Computed values for elemental crystals: mean nearest-neighbour distance, Fermi velocity and density of states near the Fermi level

I calculated the mean nearest-neighbour distance, Fermi velocity and density of states near the Fermi level of 7 elemental crystals with rev-vdW-DF2, using VASP 6.6.1, and put the results in the table below.

<table>
<tr><th>crystal</th><th>mean nearest-neighbour distance (Å)</th><th>mean Fermi velocity (×10⁵ m/s)</th><th>DOS within 0.2 eV of the Fermi level (states/eV per atom)</th></tr>
<tr><td>Pt (hcp)</td><td>2.747</td><td>3.7</td><td>1.9</td></tr>
<tr><td>Pt (fcc)</td><td>2.793</td><td>4.1</td><td>1.9</td></tr>
<tr><td>Ta (fcc)</td><td>2.968</td><td>5.7</td><td>1.2</td></tr>
<tr><td>Pb (hcp)</td><td>3.475</td><td>10.1</td><td>0.6</td></tr>
<tr><td>Cu (P6_3/mmc)</td><td>2.548</td><td>10.0</td><td>0.3</td></tr>
<tr><td>Au (fcc)</td><td>2.915</td><td>13.3</td><td>0.3</td></tr>
<tr><td>P (P-3m1)</td><td>2.269</td><td>6.7</td><td>0.2</td></tr>
</table>

Of all the entries, Au comes out with the highest Fermi velocity (13.3 ×10⁵ m/s), while the lowest Fermi velocity belongs to Pt (hcp) (3.7 ×10⁵ m/s). In general, the density of states near the Fermi level goes down as the Fermi velocity goes up. Where the Fermi velocity is higher, the density of states near the Fermi level tends to be lower. One case that doesn't fit is Pb compared with P. The Fermi velocity of Pb is 10.1 ×10⁵ m/s and that of P is 6.7 ×10⁵ m/s, but the density of states near the Fermi level of Pb (0.6 states/eV per atom) is higher than the 0.2 states/eV per atom of P.